**Point defects in crystals that contain silicon: maximum atomic spin moment, change in volume per atom and distance to the site's neighbours**

Below are the maximum atomic spin moment, change in volume per atom and distance to the site's neighbours of 8 point defects in crystals that contain silicon. None of these values is measured: each was calculated with PBE, using the unnamed plane-wave code.

| crystal | crystal structure | defect | max. spin moment of an atom (μB) | change in volume (%) | mean distance to neighbours (Å) |
|---|---|---|---|---|---|
| LuScSi2O7 | C2 | Cl-doped, cell of 33 atoms | 0.36 | 5.20 | 2.120 |
| Co3RuSi3Ge | R3 | Pd-doped, cell of 32 atoms | 0.28 | 0.20 | 2.650 |
| Si2N2O | Cmc2_1 | S-doped, cell of 40 atoms | 0.11 | 2.14 | 2.231 |
| Co3RuSi4 | R3 | Zn-doped, cell of 32 atoms | 0.00 | 1.09 | 2.638 |
| Si2GeO6 | C2 | Bi-doped, cell of 36 atoms | 0.27 | 6.28 | 2.127 |
| Ta2VSi3C6 | P3m1 | 16.7% N | 0.42 | −1.31 | 1.939 |
| Si3Ge3N8 | P-6 | C-doped, cell of 42 atoms | 0.39 | 0.89 | 1.863 |
| VSi3C4 | P3m1 | B-doped, cell of 32 atoms | 0.46 | 1.36 | 1.937 |

The distance to the site's neighbours and the maximum atomic spin moment broadly move in opposite directions. A crystal with a larger distance to the site's neighbours will usually have a smaller maximum atomic spin moment, though not always. Compare Pd-doped Co3RuSi3Ge with S-doped Si2N2O: Pd-doped Co3RuSi3Ge has the larger distance to the site's neighbours (2.650 Å against 2.231 Å) but the larger maximum atomic spin moment (0.28 μB against 0.11 μB). The largest maximum atomic spin moment here is that of B-doped VSi3C4, 0.46 μB, and the smallest is found for Zn-doped Co3RuSi4, 0.00 μB.